## Crystals of space group P-62m: formation energy, maximum zone-centre phonon frequency without LO shift, elastic constant C33 and mean nearest-neighbour distance

This table covers 13 crystals of space group P-62m. It shows formation energy, maximum zone-centre phonon frequency without LO shift, elastic constant C33 and mean nearest-neighbour distance. These were computed with SevenNet-0, using SevenNet.

| crystal | formation energy (eV/atom) | max. phonon at Γ, no LO shift (cm⁻¹) | C33 (GPa) | mean nearest-neighbour distance (Å) |
|---|---|---|---|---|
| Hf5Cd | 0.017 | 102 | 109.73 | 3.13 |
| YGaPb | -0.465 | 142 | 69.90 | 2.98 |
| ZnGaAu | -0.188 | 157 | 65.33 | 2.70 |
| CrPtAs | -0.191 | 229 | 130.91 | 2.59 |
| ZnCuSi | 0.046 | 302 | 138.67 | 2.44 |
| CaCuSi | -0.285 | 311 | 114.46 | 2.71 |
| LiHf5 | 0.140 | 312 | 114.04 | 2.98 |
| Zr3Co3Si2Ge | -0.753 | 322 | 201.92 | 2.54 |
| Hf3Co3Si2Ge | -0.763 | 325 | 216.38 | 2.51 |
| Ti3Co3Si2Ge | -0.777 | 361 | 256.38 | 2.42 |
| FeCo2MoP2 | -0.625 | 406 | 209.11 | 2.24 |
| Ru6Si2B | -0.347 | 530 | 368.81 | 2.35 |
| Ta2VN3 | -0.841 | 622 | 460.09 | 2.01 |

There is a tendency here. A higher elastic constant C33 mostly means a higher maximum zone-centre phonon frequency without LO shift. The tendency does not hold for Hf5Cd and ZnGaAu. The elastic constant C33 is 109.73 GPa for Hf5Cd and 65.33 GPa for ZnGaAu. The maximum zone-centre phonon frequency without LO shift is 102 cm⁻¹ for Hf5Cd and 157 cm⁻¹ for ZnGaAu, so lower for Hf5Cd.

The same happens with CrPtAs and LiHf5. Here CrPtAs has a higher elastic constant C33 of 130.91 GPa, while LiHf5 has 114.04 GPa. Still, the maximum zone-centre phonon frequency without LO shift of CrPtAs is lower: 229 cm⁻¹, compared with 312 cm⁻¹ for LiHf5. Going down a group gives this series: Ti3Co3Si2Ge 256.38 GPa, Zr3Co3Si2Ge 201.92 GPa, Hf3Co3Si2Ge 216.38 GPa. The elastic constant C33 shows no steady trend. Ta2VN3 has the highest elastic constant C33, at 460.09 GPa. ZnGaAu has the lowest, at 65.33 GPa.